The following values are calculated, not measured: electron affinity and ionisation energy for 13 single layers, obtained with r2SCAN in VASP 6.6.1. Structural relaxation was carried out separately, with PBEsol, prior to these calculations.

| crystal | electron affinity (eV) | ionisation energy (eV) |
|---|---|---|
| TlI | 2.26 | 5.3 |
| WSe2 | 3.48 | 5.3 |
| WTe2 | 3.48 | 4.8 |
| WS2 | 3.80 | 5.9 |
| GeSnSb4Te8 | 4.11 | 4.7 |
| HfS3 | 4.75 | 6.2 |
| Na2ReBr6 | 4.91 | 6.8 |
| In2Sb2Te5S | 4.93 | 5.0 |
| Zr2HfSnO8 | 4.96 | 8.3 |
| ZrSnO4 | 5.10 | 8.4 |
| TiSn2S6 | 5.79 | 6.7 |
| Ti3SnS8 | 6.24 | 6.3 |
| NiPtO4 | 6.92 | 7.6 |

Of the crystals listed, ZrSnO4 has the highest ionisation energy, at 8.4 eV, while GeSnSb4Te8 has the lowest, at 4.7 eV. There is a general tendency for the ionisation energy to be higher in crystals whose electron affinity is larger, with some departures. This does not hold for GeSnSb4Te8 and TlI. Although the electron affinity of GeSnSb4Te8 is larger (4.11 eV compared with 2.26 eV), its ionisation energy is lower (4.7 eV compared with 5.3 eV). Although the electron affinity is almost identical for In2Sb2Te5S (4.93 eV) and Zr2HfSnO8 (4.96 eV), the ionisation energy differs markedly: 5.0 eV against 8.3 eV.